**Calculated outward shift of the neighbours, maximum shift of a host atom and defect formation energy of oxygen vacancies**

The table lists the calculated outward shift of the neighbours, maximum shift of a host atom and defect formation energy of 12 oxygen vacancies, obtained with PBEsol in Quantum ESPRESSO.

| crystal | crystal structure | defect | mean outward shift of neighbours (Å) | max. shift of a host atom (Å) | defect formation energy (eV) |
|---|---|---|---|---|---|
| TiRu3O8 | R-3 | O vacancy (next to 3 Ru), cell of 23 atoms | 0.058 | 0.2 | 3.9 |
| Zr3O | P6_322 | O vacancy, cell of 23 atoms | 0.017 | 0.0 | 0.1 |
| SiO2 | P6_322 | O vacancy (site 2 of 2), cell of 35 atoms | -0.360 | 0.4 | 1.1 |
| Al2SiO5 | P-1 | O vacancy (site 5 of 10), cell of 31 atoms | -0.019 | 0.1 | 6.9 |
| K3Ta2NbO9 | P4/mmm | O vacancy (site 2 of 4), cell of 29 atoms | 0.161 | 0.2 | 5.6 |
| Y2Mn2O7 | Fd-3m | O vacancy (next to 4 Y), cell of 43 atoms | 0.015 | 0.1 | 6.3 |
| MgZn2CdO4 | P3m1 | O vacancy (next to 1 Mg and 3 Zn), cell of 31 atoms | -0.076 | 0.1 | 4.5 |
| TiO2 | I4_1/amd | O vacancy, cell of 29 atoms | 0.239 | 0.3 | 5.0 |
| ZrHf2TiO8 | Pm | O vacancy (next to 2 Hf and 1 Ti), cell of 23 atoms | 0.008 | 0.1 | 5.4 |
| WO3 | ReO3 type | O vacancy, cell of 31 atoms | 0.101 | 0.1 | 0.6 |
| TiVO4 | Cmmm | O vacancy (next to 2 Ti and 1 V), cell of 23 atoms | 0.274 | 0.3 | 4.3 |
| ZrSi3O8 | P3 | O vacancy (site 3 of 4), cell of 35 atoms | -0.364 | 0.4 | 5.3 |

The defect formation energy and the outward shift of the neighbours show no clear relation in this table. The defects considered are neutral, and the pure elements serve as the reservoirs for exchanged atoms.